**Calculation of Fermi velocity and density of states near the Fermi level for crystals that contain titanium**

Calculated values of the Fermi velocity and density of states near the Fermi level are reported here for 11 crystals that contain titanium. All calculations were carried out in Elk 10.4.9 at the PBE level.

| crystal | structure | mean Fermi velocity (×10⁵ m/s) | DOS within 0.2 eV of the Fermi level (states/eV per atom) |
|---|---|---|---|
| TiW | Cmmm | 3.98 | 1.399 |
| TiTaN2 | R-3m | 7.91 | 0.433 |
| Ti2CdPb | Pmmm | 3.02 | 0.865 |
| TiN | rock salt | 7.04 | 0.424 |
| Ti3Nb | I4/mmm | 2.28 | 1.672 |
| TiRu | CsCl type | 6.33 | 0.272 |
| TiIrSi2 | P4/mmm | 4.37 | 0.525 |
| TiRe | Cmmm | 4.49 | 0.990 |
| TiAl | P4/mmm | 3.66 | 0.916 |
| TiAl | R-3m | 2.86 | 1.124 |
| TiGe | R-3m | 3.61 | 0.938 |

For Ti3Nb a density of states near the Fermi level of 1.672 states/eV per atom was obtained, the highest in the set, and for TiRu one of 0.272 states/eV per atom, the lowest. Where the Fermi velocity is higher, the density of states near the Fermi level is mostly lower. An exception is found in TiW and Ti2CdPb: the Fermi velocity of TiW is higher (3.98 ×10⁵ m/s against 3.02 ×10⁵ m/s), yet its density of states near the Fermi level is higher (1.399 states/eV per atom against 0.865 states/eV per atom).